### Crystals with the cubic perovskite structure that contain oxygen: calculated minimum direct gap, mean nearest-neighbour distance and density

The minimum direct gap, mean nearest-neighbour distance and density given here for 18 crystals with the cubic perovskite structure that contain oxygen were obtained by calculation, with HSE06 as the method and VASP as the code.

| crystal | minimum direct gap (eV) | mean nearest-neighbour distance (Å) | density (g/cm³) |
|---|---|---|---|
| BaSnO3 | 3.0 | 2.23 | 7.19 |
| ZrGeO3 | 2.8 | 2.22 | 5.12 |
| SrSnO3 | 4.0 | 2.20 | 6.32 |
| HfGeO3 | 2.9 | 2.20 | 7.43 |
| CaSnO3 | 4.6 | 2.18 | 5.30 |
| GeSnO3 | 3.5 | 2.17 | 6.19 |
| KNbO3 | 3.6 | 2.15 | 4.74 |
| BaTiO3 | 3.3 | 2.15 | 6.15 |
| MgSnO3 | 3.7 | 2.15 | 5.05 |
| TaAgO3 | 3.7 | 2.14 | 9.02 |
| SrTiO3 | 3.7 | 2.11 | 5.14 |
| LaGaO3 | 5.0 | 2.10 | 7.33 |
| TiGeO3 | 3.2 | 2.08 | 4.94 |
| YGaO3 | 5.0 | 2.05 | 6.29 |
| LuGaO3 | 5.4 | 2.05 | 9.01 |
| BaSiO3 | 3.3 | 2.04 | 6.59 |
| SiPbO3 | 4.3 | 2.00 | 9.28 |
| SrSiO3 | 5.5 | 1.98 | 5.58 |

In this table, density and minimum direct gap show no clear relation to each other. The density grows steadily through the series TiGeO3 4.94 g/cm³, ZrGeO3 5.12 g/cm³, HfGeO3 7.43 g/cm³, where one element is replaced by the next one down its group.